### A table of electron affinity and ionisation energy for films with (001) faces that contain oxygen

The table below lists the electron affinity and ionisation energy of 14 films with (001) faces that contain oxygen, all calculated with HSE06@PBE in GPAW 26.7.0. Before these calculations, the crystal structures were relaxed with PBE.

```
crystal       crystal structure    film  electron affinity (eV)  ionisation energy (eV)
GeSnO4(001)              I4_1/a  10.9 Å                     6.6                   9.238
AlPO4(001)                 P2_1   9.0 Å                     3.6                   9.208
ZnSnO3(001)                C2/m  18.0 Å                     6.3                   8.991
ZrGeO4(001)              I4_1/a   5.3 Å                     3.4                   8.692
GeO2(001)              P4_2/mnm   4.4 Å                     6.3                   8.376
Ga2O3(001)                 C2/m  11.4 Å                     5.6                   8.182
WPbO4(001)               I4_1/a   9.2 Å                     3.5                   8.148
MoPbO4(001)              I4_1/a  12.3 Å                     3.9                   8.103
Al2O3(001)                 C2/m   5.5 Å                     3.2                   7.896
TaNO(001)                P2_1/c   5.2 Å                     4.0                   7.109
ZnO(001)              rock salt   4.3 Å                     4.2                   6.614
CaO(001)              rock salt   9.7 Å                     1.0                   5.313
Ba2SnO4(001)             I4/mmm  13.4 Å                     1.2                   4.947
SrO(001)              rock salt  13.0 Å                     1.0                   4.852
```

Crystals with a larger electron affinity tend to have a higher ionisation energy as well, though there are exceptions. Exceptions exist. Take ZnO(001): its electron affinity, 4.2 eV, is larger than that of ZrGeO4(001), 3.4 eV. Yet its ionisation energy, 6.614 eV, is lower than that of ZrGeO4(001), 8.692 eV.

The same happens with Ga2O3(001) and AlPO4(001): Ga2O3(001) has a larger electron affinity than AlPO4(001) (5.6 eV vs. 3.6 eV) but a lower ionisation energy (8.182 eV vs. 9.208 eV). At the top end of the ionisation energy range sits GeSnO4(001) with 9.238 eV, and at the bottom end sits SrO(001) with 4.852 eV. Of the crystals listed, 3 contain germanium. Their mean ionisation energy is 8.769 eV, while the others have a mean of 7.215 eV.